For 7 crystals of the Cu3Au type, the elastic constant C44, shear modulus, bulk modulus and volume per atom were calculated with optB88-vdW using SIESTA 5.4.2. The results are tabulated below.

\begin{tabular}{lrrrr}
\hline
crystal & C44 (GPa) & shear modulus (GPa) & bulk modulus (GPa) & volume per atom (Å³) \\
\hline
MnNi3 & 138.8 & 92.8 & 195 & 11.10 \\
MnPt3 & 110.6 & 80.9 & 215 & 15.24 \\
Pt3Sn & 70.2 & 58.4 & 199 & 16.99 \\
TiZn3 & 78.7 & 49.8 & 101 & 14.83 \\
Pt3Pb & 61.2 & 45.6 & 176 & 17.87 \\
Al3Rh & 32.5 & 38.6 & 130 & 14.83 \\
YPb3 & 16.6 & 8.7 & 49 & 29.57 \\
\hline
\end{tabular}

At the top of the range for bulk modulus stood MnPt3 with 215 GPa, and at the bottom stood YPb3 with 49 GPa. In most cases, a crystal with a higher bulk modulus also showed a higher shear modulus. MnPt3 and MnNi3 were one exception. Although MnPt3 had the higher bulk modulus (215 GPa, against 195 GPa for MnNi3), its shear modulus of 80.9 GPa was lower than the 92.8 GPa of MnNi3. Averaged over the 3 crystals that contain platinum, the bulk modulus was 197 GPa, against 119 GPa for the rest.